The table lists the gap between filled and empty levels and maximum shift of a host atom of 14 selenium vacancies, calculated with r2SCAN in VASP 6.6.1.

```
crystal,crystal structure,defect,gap between filled and empty levels (eV),max. shift of a host atom (Å)
Pb5Se3S2,C2/m,"Se vacancy (site 2 of 2), cell of 29 atoms",0.4,0.10
Pb3TeSe2,P2/m,"Se vacancy (site 3 of 3), cell of 23 atoms",0.0,0.12
Mg2SeS,Cm,"Se vacancy (site 2 of 3), cell of 35 atoms",2.3,0.35
ZnCd2SeS2,P3m1,"Se vacancy, cell of 23 atoms",1.6,0.55
ZnCd3Se2S2,P3m1,"Se vacancy (next to 4 Cd), cell of 31 atoms",1.5,0.58
Zn2SeS,R3m,"Se vacancy (site 2 of 2), cell of 31 atoms",1.6,0.63
Mg3Zn2CdSe6,P3m1,"Se vacancy (site 2 of 6), cell of 35 atoms",1.9,0.66
MgZnCd4Se6,Cm,"Se vacancy (site 5 of 6), cell of 35 atoms",1.9,0.66
BaSe3,P-42_1m,"Se vacancy (6-fold site), cell of 31 atoms",1.1,0.78
Mg4CdSe5,R3m,"Se vacancy (site 1 of 5), cell of 29 atoms",2.1,0.91
TaSeS,–,"Se vacancy, sheet, cell of 35 atoms",0.0,0.99
Al2Se3,Cc,"Se vacancy (site 3 of 3), cell of 29 atoms",2.5,1.22
GaCd2AgSe4,Pmn2_1,"Se vacancy (site 2 of 3), cell of 31 atoms",1.3,1.41
Hg6Te3Se2S,P3m1,"Se vacancy (site 1 of 2), cell of 35 atoms",0.0,1.95
```

No consistent pattern links the gap between filled and empty levels to the maximum shift of a host atom in these data. The largest maximum shift of a host atom in the table belongs to the Se vacancy in Hg6Te3Se2S (1.95 Å), the smallest to the Se vacancy in Pb5Se3S2 (0.10 Å).